## Computed minimum direct gaps for a set of crystals that contain gallium

We compute the minimum direct gaps of 15 crystals that contain gallium with SCAN, using VASP, and collect the results in the table below. A preceding relaxation with PBEsol provides the crystal structures used here. Unlike the other columns, the mean atomic mass is not a calculated result. It follows from the formula alone.

\begin{tabular}{lrrr}
\hline
crystal & structure & mean atomic mass (u) & minimum direct gap (eV) \\
\hline
GaF3 & R-3c & 31.68 & 5.9 \\
AlGaO3 & R-3 & 28.94 & 4.9 \\
GaAl3N4 & R-3m & 25.84 & 4.5 \\
MgZnGa4O8 & F-43m & 35.47 & 3.5 \\
Ga2CdS4 & I-4 & 54.30 & 2.7 \\
AlGaS3 & Cm & 38.58 & 1.7 \\
AlGa2AsP2 & P3m1 & 50.55 & 1.7 \\
AlGaInP3 & Pmm2 & 50.74 & 1.6 \\
AlGaAsP & Pmc2\_1 & 50.65 & 1.6 \\
GaCd2AgS4 & Pmn2\_1 & 66.33 & 1.5 \\
AlGa6As4P3 & R3m & 59.85 & 1.2 \\
Ga2CdGeN4 & I-4 & 47.56 & 1.2 \\
GaAlAs2 & P3m1 & 61.64 & 1.1 \\
GaIn4AsP4 & Cm & 72.78 & 0.8 \\
GaAgO2 & I-42d & 52.40 & 0.3 \\
\hline
\end{tabular}

A higher mean atomic mass mostly goes with a smaller minimum direct gap in this set. The trend does not hold for Ga2CdS4 and Ga2CdGeN4. Although the mean atomic mass of Ga2CdS4 is higher (54.30 u against 47.56 u), its minimum direct gap is larger (2.7 eV against 1.2 eV). Another exception involves GaAgO2 and GaCd2AgS4. Here GaCd2AgS4 shows the higher mean atomic mass, 66.33 u against 52.40 u, and nevertheless a larger minimum direct gap, 1.5 eV against 0.3 eV for GaAgO2. The table spans minimum direct gap values between 0.3 eV, for GaAgO2, and 5.9 eV, for GaF3. The 5 crystals that contain arsenic have a mean minimum direct gap of 1.3 eV, and the remaining ones a mean minimum direct gap of 2.8 eV.